**Antimony-doped crystals, calculated substitution energy, change in volume per atom and distance to the site's neighbours**

The 17 antimony-doped crystals in the table come with their substitution energy, change in volume per atom and distance to the site's neighbours. These are rev-vdW-DF2 results from VASP 6.6.1.

```
crystal	crystal structure	defect	substitution energy (eV)	change in volume (%)	mean distance to neighbours (Å)
TaMoTe2S2	P-6m2	Sb-doped, cell of 24 atoms	3.254	5.8	2.653
NbWTe4	P-6m2	Sb-doped, cell of 24 atoms	2.486	4.7	3.016
VMoS4	P-6m2	Sb-doped, cell of 24 atoms	4.455	4.3	2.554
GeSnS4	P-3m1	Sb-doped, cell of 24 atoms	1.448	2.6	2.812
TiMoTeS3	P3m1	Sb-doped, cell of 24 atoms	3.741	2.0	2.496
W2Te3S	P3m1	Sb-doped, cell of 24 atoms	2.082	2.0	2.751
TaMoSeS3	P3m1	Sb-doped, cell of 24 atoms	2.489	1.9	2.939
WMoSe2S2	P-6m2	Sb-doped, cell of 24 atoms	2.150	1.6	2.786
W2Se3S	P3m1	Sb-doped, cell of 24 atoms	2.162	1.4	2.785
Si2Ge5Sn	P3m1	Sb-doped, cell of 32 atoms	0.421	0.4	2.669
WTeSe	P-6m2	Sb-doped, cell of 24 atoms	1.827	0.4	2.746
W2Mo2Te3S5	P3m1	Sb-doped, cell of 36 atoms	0.913	-0.2	2.803
WMoTe3S	P-3m1	Sb-doped, cell of 36 atoms	1.012	-0.4	2.780
GaIn3Te2Se2	P3m1	Sb-doped, cell of 32 atoms	1.196	-0.5	2.801
Sc4GeTe7	P-3m1	Sb-doped, cell of 36 atoms	1.073	-0.7	2.969
HfTiTe2Se2	Pm	Sb-doped, cell of 24 atoms	1.108	-0.9	2.887
Ge2As2Te5	P-3m1	Sb-doped, cell of 36 atoms	0.627	-1.4	2.893
```

The change in volume per atom tends to follow the substitution energy. Higher values of one mostly come with higher values of the other. The tendency does not hold for Sb-doped HfTiTe2Se2 compared with Sb-doped Si2Ge5Sn. Sb-doped HfTiTe2Se2 has the higher substitution energy, 1.108 eV against 0.421 eV. Its change in volume per atom of -0.9 % is still smaller than the 0.4 % of Sb-doped Si2Ge5Sn. Of all entries, Sb-doped TaMoTe2S2 has the largest change in volume per atom, 5.8 %. Sb-doped Ge2As2Te5 has the smallest one, -1.4 %. All defects here carry no charge. The energies assume atoms are exchanged with the pure elements.